For 9 point defects in crystals that contain niobium, the outward shift of the neighbours and maximum shift of a host atom were calculated with PET-OMat-S using UPET, and the results are collected below.

```
crystal,crystal structure,defect,mean outward shift of neighbours (Å),max. shift of a host atom (Å)
TaNb2N3,P-62m,"Nb-on-Ta antisite, cell of 36 atoms",0.02,0.0
TiNbAl12W2,Pmmm,"Nb-on-W antisite, cell of 32 atoms",0.01,0.0
Hf2NbN3,Immm,"N vacancy (site 1 of 2), cell of 29 atoms",0.00,0.0
NbW2CN2,P-6m2,"W-on-Nb antisite, cell of 24 atoms",-0.04,0.0
NbS,NiAs type,"S vacancy, cell of 35 atoms",0.04,0.1
Hf5Nb3N8,P2/m,"Nb vacancy (site 1 of 2), cell of 31 atoms",0.02,0.1
TiNbC,P3m1,"Nb vacancy, cell of 26 atoms",0.08,0.1
TaNbC2,P-6m2,"Nb vacancy, cell of 35 atoms",0.05,0.1
NbAlO4,Pnc2,"Nb vacancy, cell of 47 atoms",0.18,0.5
```

The outward shift of the neighbours mostly rises along with the maximum shift of a host atom.